## Calculated distance to the site's neighbours, change in volume per atom and density of states near the Fermi level of gallium-doped crystals

The entries in the table are the distance to the site's neighbours, change in volume per atom and density of states near the Fermi level of 12 gallium-doped crystals, computed with r2SCAN in the unnamed code.

| crystal | crystal structure | defect | mean distance to neighbours (Å) | change in volume (%) | DOS within 0.4 eV of the Fermi level (states/eV per atom) |
|---|---|---|---|---|---|
| Al5Ni3 | C2/m | Ga-doped, cell of 32 atoms | 2.6448 | 0.0 | 0.375 |
| ThNi2Ge2 | I4/mmm | Ga-doped, +0.75% biaxial strain in the (001) plane, cell of 25 atoms | 2.4232 | 0.0 | 0.673 |
| Ti2Si3Ge | C2 | Ga-doped, cell of 36 atoms | 2.6953 | 0.1 | 0.357 |
| Si9Sn5 | R3m | Ga-doped, cell of 42 atoms | 2.5266 | 0.2 | 0.076 |
| PdPt3Si4 | Pm | Ga-doped, cell of 32 atoms | 2.6564 | 0.3 | 0.235 |
| Hf2Ge | I4/mcm | Ga-doped, cell of 24 atoms | 2.7870 | 0.3 | 0.444 |
| AlAs | NiAs type | Ga-doped, cell of 48 atoms | 2.6542 | 0.3 | 0.195 |
| LaSi2 | I4_1/amd | Ga-doped, cell of 30 atoms | 2.4294 | 0.3 | 0.428 |
| ZrTiSi2 | Pmn2_1 | Ga-doped, cell of 32 atoms | 2.6839 | 0.6 | 0.364 |
| AlPt | P2_13 | Ga-doped, cell of 32 atoms | 2.7324 | 0.9 | 0.190 |
| NiTe | NiAs type | Ga-doped, +0.5% biaxial strain in the (0001) plane, cell of 32 atoms | 2.7394 | 1.1 | 0.618 |
| CoSi2 | fluorite | Ga-doped, cell of 24 atoms | 2.4916 | 3.3 | 0.215 |

Of the crystals listed, Ga-doped ThNi2Ge2 has the highest density of states near the Fermi level, 0.673 states/eV per atom, and Ga-doped Si9Sn5 the lowest, 0.076 states/eV per atom. The change in volume per atom does not follow the density of states near the Fermi level in any recognisable way here. The 3 crystals that contain nickel have a mean density of states near the Fermi level of 0.555 states/eV per atom, compared with 0.278 states/eV per atom for the rest.